# Films with (110) faces: density of states near the Fermi level and work function

Below are 11 films with (110) faces with their density of states near the Fermi level and work function, all calculated with r2SCAN+SOC using the unnamed code. The geometries come from an earlier relaxation with another method, PBE.

| crystal | crystal structure | film | DOS within 0.2 eV of the Fermi level (states/eV per atom) | work function (eV) |
|---|---|---|---|---|
| Hf2TiCN2(110) | I4/mmm | 8.9 Å | 0.22 | 2.6 |
| HfPdBi(110) | I4mm | 14.3 Å | 0.65 | 3.9 |
| Mo(110) | bcc | 6.7 Å | 0.91 | 4.7 |
| Al2CuIr(110) | Cmme | 6.5 Å | 0.47 | 4.8 |
| HfTi3(110) | P4/mmm | 8.5 Å | 1.40 | 4.0 |
| Ni2Cu2Ag2AuSn(110) | – | 9 Å, Au at the surface | 0.46 | 4.6 |
| Ag5Se3Br2(110) | – | 10 Å, Br at the surface | 0.74 | 6.0 |
| TiW2(110) | C2/m | 7.8 Å | 1.03 | 3.9 |
| Al3Ru5Si2(110) | – | 11 Å, Si at the surface | 0.70 | 4.8 |
| HfTiSi2Ge2(110) | F222 | 6.5 Å | 0.43 | 4.7 |
| TiRe2Mo(110) | Heusler | 8.8 Å | 0.77 | 4.8 |

In this table, work function and density of states near the Fermi level show no clear relation. Of these, Ag5Se3Br2(110) has the largest work function (6.0 eV) and Hf2TiCN2(110) the smallest work function (2.6 eV).